Calculations with PBE+U in VASP gave the volume per atom and maximum atomic spin moment shown here. The table contains 19 crystals that contain hafnium.

| crystal | volume per atom (Å³) | max. spin moment of an atom (μB) |
|---|---|---|
| HfV2SnO8 (I-42m) | 10.7 | 1.08 |
| BaHfNi2O6 (R-3c) | 15.0 | 1.45 |
| MgHfNiO4 (P4_122) | 11.8 | 1.77 |
| Cs2HfNi3F12 (R-3m) | 17.0 | 1.84 |
| RbHfNiF7 (Cmcm) | 14.9 | 1.86 |
| HfInNiF7 (Cmcm) | 14.8 | 1.86 |
| Sr2HfCrO6 (C2/m) | 12.7 | 2.06 |
| Hf3CoO4F6 (Fm-3m) | 11.0 | 2.79 |
| Ba2HfMnO6 (P4/mmm) | 13.8 | 3.56 |
| Li2HfFeF8 (I-4) | 11.0 | 3.80 |
| Hf2TlFeF11 (C2/m) | 16.4 | 3.81 |
| BaHfFe2O6 (R-3c) | 15.6 | 4.25 |
| Hf2MnAg2F14 (C2/m) | 15.2 | 4.47 |
| Hf2MnAu2F14 (C2/m) | 15.7 | 4.69 |
| HfMnTlF7 (Cmcm) | 15.7 | 4.70 |
| RbHfMnF7 (Cmcm) | 15.7 | 4.70 |
| EuHfS3 (Pnma) | 23.1 | 6.72 |
| Gd2HfO5 (Cmcm) | 16.3 | 6.84 |
| Gd3Hf2AuBi3 (P6_3/mcm) | 26.0 | 6.98 |

In most cases, the crystal with the larger volume per atom also has the larger maximum atomic spin moment. Some pairs break this pattern. Cs2HfNi3F12 and Hf2MnAg2F14 form an exception. The volume per atom of Cs2HfNi3F12 is 17.0 Å³, against 15.2 Å³ for Hf2MnAg2F14. The maximum atomic spin moment of Cs2HfNi3F12 is 1.84 μB, which is smaller than the 4.47 μB of Hf2MnAg2F14. The mean volume per atom is 13.4 Å³ for the 8 crystals that contain oxygen. It is 16.9 Å³ for the remaining crystals.